Calculated mean nearest-neighbour distance, formation energy and density of crystals of space group P-3m1

The mean nearest-neighbour distance, formation energy and density given here for 10 crystals of space group P-3m1 are calculated values, obtained with rSCAN in VASP.

| crystal | mean nearest-neighbour distance (Å) | formation energy (eV/atom) | density (g/cm³) |
|---|---|---|---|
| ScTa | 3.0124 | 0.22 | 9.104 |
| Zr2TiO6 | 2.1124 | -3.53 | 5.802 |
| Zr2NbO6 | 2.1692 | -3.36 | 6.400 |
| ZrPdTe4 | 2.8051 | -0.67 | 6.726 |
| PdPtTe4 | 2.7132 | -0.37 | 8.806 |
| SrSi2Ge2 | 2.6063 | -0.12 | 4.179 |
| ZrTa | 2.9899 | 0.27 | 11.034 |
| Ta2NbP3 | 2.5164 | -0.56 | 9.385 |
| TiTa | 2.8730 | 0.16 | 10.661 |
| HfTa | 3.0237 | 0.26 | 14.843 |

The highest formation energy in the table is found for ZrTa (0.27 eV/atom), the lowest for Zr2TiO6 (-3.53 eV/atom). A general tendency is observed for the formation energy and the mean nearest-neighbour distance to rise together. The tendency is not followed by SrSi2Ge2 and ZrPdTe4. Although the formation energy of SrSi2Ge2 is higher (-0.12 eV/atom against -0.67 eV/atom), its mean nearest-neighbour distance is smaller than that of ZrPdTe4 (2.6063 Å against 2.8051 Å). Along the series TiTa 0.16 eV/atom, ZrTa 0.27 eV/atom, HfTa 0.26 eV/atom, where only one element changes down a group, the formation energy rises at some steps and falls at others. Averaged over the 4 crystals that contain zirconium, the formation energy is -1.82 eV/atom, compared with -0.07 eV/atom for the rest of the table.